Using PBE in VASP, the mean nearest-neighbour distance, density and density of states near the Fermi level were calculated for 9 crystals of space group Cmm2, and these values make up the table below.

```
crystal     mean nearest-neighbour distance (Å)  density (g/cm³)  DOS within 0.2 eV of the Fermi level (states/eV per atom)
AlIn3As2N2                                2.203             5.59                                                      0.182
Si3Ge2SnC2                                2.095             4.64                                                      0.225
ZrSi3Ge2C2                                2.070             4.34                                                      0.247
AlIn3Sb2N2                                2.251             5.84                                                      0.278
Si3Ge2PbC2                                2.118             5.51                                                      0.327
NbWMo2                                    2.735            11.88                                                      0.483
Nb2WMo3                                   2.752            11.02                                                      0.543
Zr3Ge2PbC2                                2.290             5.97                                                      0.594
Hf3Ge2PbC2                                2.300             8.50                                                      0.603
```

The mean nearest-neighbour distance and the density appear to be linked, since a larger mean nearest-neighbour distance generally comes with a higher density in this set. Nb2WMo3 does not follow this trend, however: its mean nearest-neighbour distance is larger than that of NbWMo2 (2.752 Å against 2.735 Å), yet its density, 11.02 g/cm³, is lower than the 11.88 g/cm³ of NbWMo2.

The density ranges from 4.34 g/cm³ for ZrSi3Ge2C2, which has the lowest density, up to 11.88 g/cm³ for NbWMo2, which has the highest density. A mean density of 4.83 g/cm³ is found for the 3 crystals that contain silicon, against 8.13 g/cm³ for all the others. Whether all of these crystals can be made is not something these calculations can show, and some of them are purely hypothetical.